**Calculated bulk modulus and Young's modulus of crystals that contain lithium**

For 7 crystals that contain lithium, this entry gives bulk modulus and Young's modulus as obtained from PBEsol calculations in GPAW.

| crystal | bulk modulus (GPa) | Young's modulus (GPa) |
|---|---|---|
| LiCl (wurtzite) | 26.10 | 20.18 |
| Rb2LiInCl6 (P4/mmm) | 21.58 | 29.14 |
| NaLi2Sb (P6_3mc) | 26.24 | 43.57 |
| Ca2LiTl (Heusler) | 29.61 | 51.69 |
| LiC (I4_1/acd) | 43.77 | 65.88 |
| Li6SbAs (P4/mmm) | 37.10 | 71.50 |
| NaLi3H4 (Pm-3m) | 33.52 | 75.85 |

In most cases, a crystal whose bulk modulus is higher also has a higher Young's modulus. LiC runs against this tendency: its bulk modulus of 43.77 GPa is higher than that of NaLi3H4 (33.52 GPa), yet its Young's modulus, 65.88 GPa, is lower than the 75.85 GPa of NaLi3H4. LiC shows the highest bulk modulus in the table (43.77 GPa), while Rb2LiInCl6 shows the lowest (21.58 GPa).